## Ionisation energy, electron affinity and band gap for a set of films that contain cadmium

The table lists the ionisation energy, electron affinity and band gap of 11 films that contain cadmium, calculated with LDA in SIESTA. Before these calculations, the structures were relaxed with PBEsol.

```
crystal             crystal structure    film  ionisation energy (eV)  electron affinity (eV)  band gap (eV)
BaCd2Sb2(10-11)                 P-3m1   7.3 Å                    3.81                    3.13           0.67
MnZnCdTe3(010)                   Imm2   8.8 Å                    4.93                    4.58           0.35
CdPb2SeS2(10-10)                P-3m1  10.7 Å                    5.17                    4.61           0.56
Zn4CdTe5(11-20)                   R3m   6.5 Å                    5.36                    3.58           1.77
Cd2TeSe(11-20)                   P3m1  11.1 Å                    5.56                    4.23           1.33
Cd3HgTe4(010)                      Cm   4.6 Å                    5.58                    3.29           2.29
Cd2SnO4(010)                     Pbam   5.0 Å                    5.96                    5.08           0.88
ZnCdSeS(11-20)                   P3m1   8.0 Å                    6.00                    4.00           2.01
Zn2Cd3Se2S3(11-20)                R3m   8.1 Å                    6.15                    4.28           1.87
ZnCd3Se2S2(010)                    Cm   4.1 Å                    6.17                    3.58           2.59
Zn4CdS5(11-20)                    R3m   5.8 Å                    6.37                    3.73           2.64
```

In the table, Zn4CdS5(11-20) has the largest band gap, at 2.64 eV, and MnZnCdTe3(010) has the smallest band gap, at 0.35 eV. A larger band gap generally goes with a higher ionisation energy. Compare Zn4CdTe5(11-20) with Cd2SnO4(010): the band gap is 1.77 eV and 0.88 eV, so Zn4CdTe5(11-20) has the larger band gap. The ionisation energy of Zn4CdTe5(11-20) (5.36 eV) is nevertheless lower than that of Cd2SnO4(010) (5.96 eV). The 6 crystals that contain zinc have a mean band gap of 1.87 eV. The others have a mean of 1.15 eV.